## Crystals that contain phosphorus: mean nearest-neighbour distance, elastic constant C13 and minimum optical phonon frequency

Using CP2K with PBEsol, we computed the mean nearest-neighbour distance, elastic constant C13 and minimum optical phonon frequency of 6 crystals that contain phosphorus. The table summarizes the results.

```
crystal          mean nearest-neighbour distance (Å)  C13 (GPa)  min. optical phonon at Γ (cm⁻¹)
Cd3P2 (P-3m1)                                   2.68         45                               69
AlInSbP (P3m1)                                  2.57         31                               46
Hf2P2S (P-3m1)                                  2.57         55                               60
In2Ni3PBr (R3m)                                 2.34         59                               87
TaNbPC (P-6m2)                                  2.31         60                              121
AlPN2 (R3m)                                     1.83         74                               29
```

Across the table, mean nearest-neighbour distance and elastic constant C13 mostly move in opposite directions, a larger mean nearest-neighbour distance usually meaning a lower elastic constant C13. Compare Cd3P2 and AlInSbP: Cd3P2 has the larger mean nearest-neighbour distance, 2.68 Å against 2.57 Å, yet its elastic constant C13 of 45 GPa is higher than the 31 GPa found for AlInSbP. The highest elastic constant C13 in the table belongs to AlPN2 (74 GPa), the lowest to AlInSbP (31 GPa).